## Minimum direct gaps of crystals that contain lanthanum

This table holds minimum direct gaps for 6 crystals that contain lanthanum. The calculations used HSE03 as implemented in VASP. The relaxed structures come from PBE. Mean atomic masses come from the formulas, not from the calculations.

| crystal | minimum direct gap (eV) | mean atomic mass (u) |
|---|---|---|
| LaScO3 (P3m1) | 5.0 | 46 |
| La4S3N2 (Pnnm) | 2.3 | 76 |
| LaLuO3 (I4/mcm) | 4.2 | 72 |
| La2YAlO6 (Pm) | 4.6 | 49 |
| La2CdS4 (I-42d) | 2.5 | 74 |
| La2HfPbO6 (R-3) | 3.6 | 76 |

In most cases, the crystal with the higher mean atomic mass has the smaller minimum direct gap. Not all crystals follow this. La2HfPbO6 has a higher mean atomic mass than La2CdS4, 76 u against 74 u. Its minimum direct gap, 3.6 eV, is still larger than the 2.5 eV of La2CdS4. Across the table, the minimum direct gap ranges from 2.3 eV for La4S3N2 to 5.0 eV for LaScO3.